Crystals of space group P3m1, with calculated mean nearest-neighbour distance, bulk modulus and Poisson's ratio

For 16 crystals of space group P3m1, the mean nearest-neighbour distance, bulk modulus and Poisson's ratio given here were computed at the PET-MAD-S 1.6+D3(BJ) level using UPET 0.3.1. The mean atomic mass requires no calculation beyond the chemical formula of each crystal. These results do not indicate whether every crystal listed can be made. Some of them exist only on paper.

```
crystal      mean nearest-neighbour distance (Å)  bulk modulus (GPa)  mean atomic mass (u)  Poisson's ratio
GaAlP2                                     2.354               83.26                  39.7           0.2522
Sn4Se5S3                                   2.639               37.63                  80.5           0.2714
MgCdHgS3                                   2.492               59.33                  72.2           0.3835
Al2BP2N                                    1.949              121.13                  23.5           0.2472
GeSnSe2S2                                  2.552               38.34                  68.9           0.2847
Zn2NCl                                     2.031               58.80                  45.1           0.2666
SiSnSe3S                                   2.550               37.01                  69.3           0.2686
Ga4Te2SeS                                  2.482               29.93                  80.6           0.2341
ZnCdAsI                                    2.578               33.57                  94.9           0.2921
CuBiPCl                                    2.339               33.96                  84.7           0.2982
Ge4SeS7                                    2.419               47.70                  49.5           0.2807
Hg2TeS                                     2.621               46.83                 140.2           0.3720
MgZnSe2                                    2.474               54.78                  61.9           0.3274
Ga2In2TeSe3                                2.600               29.27                  91.7           0.2621
GaIn7TeSe7                                 2.647               28.66                  97.1           0.2689
GaInAsN                                    2.190               93.41                  68.4           0.3121
```

Of all entries, Al2BP2N shows the highest bulk modulus (121.13 GPa). At the other end stands GaIn7TeSe7, with 28.66 GPa. The mean atomic masses and bulk moduli broadly run against each other: where the mean atomic mass is higher, the bulk modulus is mostly lower. Hg2TeS and Ga4Te2SeS run counter to this tendency. Hg2TeS has the higher mean atomic mass of the two, 140.2 u against 80.6 u, but a higher bulk modulus, 46.83 GPa against 29.93 GPa.